Computed band gaps of crystals that contain germanium

This table covers 9 crystals that contain germanium. Their band gaps were obtained from calculations with mBJ in VASP. The geometries used here come from an earlier relaxation with PBE. The mean atomic mass is not a calculated result but follows directly from the chemical formula.

```
crystal	structure	band gap (eV)	mean atomic mass (u)
TiGeO3	P4mm	2.31	33.7
Co2SiGe	P2_1	0.00	54.6
Si2Ge3PbN8	Pm	2.15	42.4
RuGe	P2_13	0.17	86.8
Si2Ge	Cm	1.08	42.9
GeTe	rock salt	0.37	100.1
Ti2GeO6	C2	4.63	29.4
Si2GeO6	C2/c	5.17	25.0
Si3Ge2C3	Cmm2	0.17	33.2
```

Among the crystals listed, Si2GeO6 has the largest band gap, at 5.17 eV, and Co2SiGe the smallest band gap, at 0.00 eV. In most pairs of crystals, the one whose mean atomic mass is higher has the smaller band gap. One departure from the trend concerns Si2Ge and Si3Ge2C3. The mean atomic mass is 42.9 u for Si2Ge and 33.2 u for Si3Ge2C3, while the band gap is 1.08 eV and 0.17 eV respectively, so the band gap of Si2Ge is larger. Of the entries, 3 contain oxygen. Their band gap averages 4.04 eV, against 0.66 eV for the others.